The table gives calculated effective hole mass, density, volume per atom and band gap for 6 crystals that contain sodium. The calculations were done in GPAW at the PBE level.

| crystal | structure | hole mass (mₑ) | density (g/cm³) | volume per atom (Å³) | band gap (eV) |
|---|---|---|---|---|---|
| Na2Bi2SeS3 | Imm2 | 0.15 | 5.36 | 24.8 | 0.750 |
| NaBiTe2 | P3m1 | 0.35 | 4.82 | 42.0 | 1.009 |
| Na2LiGa3Se3S3 | P31c | 0.47 | 4.11 | 20.0 | 0.981 |
| NaGaSe2 | I4/mcm | 0.63 | 4.36 | 23.9 | 1.623 |
| Na3AuO | Pm-3m | 0.66 | 4.76 | 19.7 | 1.020 |
| NaInGeF6 | F-43m | 1.60 | 3.62 | 16.5 | 3.999 |

Crystals with a larger effective hole mass mostly also have a larger band gap. This does not hold for Na2LiGa3Se3S3 and NaBiTe2, though: the effective hole mass of Na2LiGa3Se3S3 is larger (0.47 mₑ compared with 0.35 mₑ), yet its band gap is smaller than that of NaBiTe2 (0.981 eV compared with 1.009 eV). Of all the crystals in the table, NaInGeF6 has the largest band gap (3.999 eV) and Na2Bi2SeS3 the smallest (0.750 eV).